A look at lattice parameter a and linear thermal expansion coefficient at 300 K across crystals with the half-Heusler structure

We calculated lattice parameter a and linear thermal expansion coefficient at 300 K for 15 crystals with the half-Heusler structure with PET-OMAD-S, using UPET 0.3.1, and put the results in the table below.

\begin{tabular}{lrr}
\hline
crystal & a (Å) & linear thermal expansion at 300 K (×10⁻⁶/K) \\
\hline
RbKTe & 8.2762 & 29 \\
MgPdBi & 6.4175 & 17 \\
ZrRuSb & 6.2654 & 8 \\
LiInSi & 6.2062 & 18 \\
ScAuGe & 6.1973 & 10 \\
TiPtSn & 6.1525 & 8 \\
TaRuSb & 6.1237 & 5 \\
TiRhSb & 6.0659 & 9 \\
LiHgP & 6.0576 & 22 \\
ScNiSb & 6.0358 & 11 \\
ZrPdSi & 6.0309 & 9 \\
AlGaAu & 6.0278 & 14 \\
LiAlGe & 5.9560 & 13 \\
LiGaSi & 5.8484 & 15 \\
TiPtSi & 5.8408 & 6 \\
\hline
\end{tabular}

The largest linear thermal expansion coefficient at 300 K in the table belongs to RbKTe, at 29 ×10⁻⁶/K, and the smallest to TaRuSb, at 5 ×10⁻⁶/K. Sorting by linear thermal expansion coefficient at 300 K doesn't put lattice parameter a in any recognisable order here. Take the 3 crystals that contain titanium: mean linear thermal expansion coefficient at 300 K 8 ×10⁻⁶/K. The others: mean linear thermal expansion coefficient at 300 K 14 ×10⁻⁶/K.